Using Quantum ESPRESSO 7.5 with PBEsol, we calculated the Debye temperature, density and linear thermal expansion coefficient at 300 K of 9 crystals of three elements. The results are tabulated here.

```
crystal      structure  elastic Debye temperature (K)  density (g/cm³)  linear thermal expansion at 300 K (×10⁻⁶/K)
AlInP2             R3m                         374.70            3.716                                            4
MgTiB4            Pmmm                        1151.29            3.616                                            6
Hf3TiN4         P4/mmm                         563.18           12.119                                            6
CaMoO4          I4_1/a                         413.36            4.348                                           13
LiIn2Ru        Heusler                         306.11            8.479                                           13
AlPO4              I-4                         408.26            2.179                                           14
BaNaP            P-62m                         272.44            3.839                                           18
BaCu2Se2        I4/mmm                         234.85            6.804                                           23
KNaSe     half-Heusler                         188.75            2.467                                           30
```

A higher Debye temperature mostly goes with a smaller linear thermal expansion coefficient at 300 K, though not in every case. An exception is CaMoO4, whose Debye temperature of 413.36 K exceeds that of AlInP2 (374.70 K), yet whose linear thermal expansion coefficient at 300 K (13 ×10⁻⁶/K) is larger than that of AlInP2 (4 ×10⁻⁶/K).